We calculated volume per atom and maximum zone-centre phonon frequency without LO shift for 14 crystals of three elements with PET-OMat-S+D3(BJ) in UPET 0.3.1, and the results are collected in the table below.

| crystal | structure | volume per atom (Å³) | max. phonon at Γ, no LO shift (cm⁻¹) |
|---|---|---|---|
| C8NCl4 | P-1 | 15.97 | 2240 |
| B6PN5 | P-6m2 | 10.24 | 1764 |
| Hf3Si3N8 | R-3m | 10.72 | 898 |
| B3AsP2 | Imm2 | 12.09 | 810 |
| YAlN2 | I4_1/amd | 11.69 | 643 |
| GaInN2 | P3m1 | 13.61 | 641 |
| TaNbP2 | Pc | 15.54 | 418 |
| Al4GaAs5 | R3m | 22.81 | 388 |
| In4Te3S3 | Cm | 27.17 | 295 |
| NbRuAs | half-Heusler | 17.27 | 252 |
| Ca2SbI | P3m1 | 37.65 | 218 |
| ZrHfSe4 | I-4m2 | 25.24 | 207 |
| ZrZnI6 | R3 | 36.44 | 191 |
| CeAg2As2 | P-3m1 | 21.28 | 188 |

The largest volume per atom in the table belongs to Ca2SbI, at 37.65 Å³, and the smallest to B6PN5, at 10.24 Å³. In most cases a larger volume per atom goes along with a lower maximum zone-centre phonon frequency without LO shift. C8NCl4 goes against this: its volume per atom is larger than that of YAlN2 (15.97 Å³ against 11.69 Å³), yet its maximum zone-centre phonon frequency without LO shift is higher (2240 cm⁻¹ against 643 cm⁻¹). The same kind of exception shows up for In4Te3S3 and CeAg2As2. Although In4Te3S3 has the larger volume per atom of the two (27.17 Å³ vs. 21.28 Å³), its maximum zone-centre phonon frequency without LO shift of 295 cm⁻¹ is higher than the 188 cm⁻¹ of CeAg2As2. For volume per atom, the mean is 12.45 Å³ across the 5 crystals that contain nitrogen and 23.94 Å³ across the others.